## Table of density, formation energy and volume per atom for crystals of space group Pmm2 that contain tin

Listed below are 10 crystals of space group Pmm2 that contain tin with their density, formation energy and volume per atom, all calculated in UPET with PET-OMat-S.

\begin{tabular}{lrrr}
\hline
crystal & density (g/cm³) & formation energy (eV/atom) & volume per atom (Å³) \\
\hline
Si2Sn3Pb3 & 6.24 & 0.245 & 34.41 \\
Ag5PdSn2 & 9.73 & -0.111 & 18.85 \\
Cu5PdSn2 & 9.28 & -0.104 & 14.79 \\
Au5PdSn2 & 14.53 & -0.158 & 18.98 \\
Pd12Sn3Sb & 11.06 & -0.467 & 16.47 \\
Ge5Sn3 & 5.24 & 0.054 & 28.51 \\
Si2Ge3Sn3 & 4.77 & 0.106 & 27.42 \\
Si3GeSn4 & 4.63 & 0.131 & 28.34 \\
V2SnPbH2 & 8.76 & 0.139 & 13.58 \\
In3Ag4Sn & 8.43 & -0.024 & 22.03 \\
\hline
\end{tabular}

The highest density is found for Au5PdSn2 and the lowest for Si3GeSn4, with 14.53 g/cm³ and 4.63 g/cm³. In most cases, a crystal with a higher formation energy has a lower density. One exception is V2SnPbH2. It has a higher formation energy than Ge5Sn3, 0.139 eV/atom against 0.054 eV/atom, but a higher density, 8.76 g/cm³ against 5.24 g/cm³.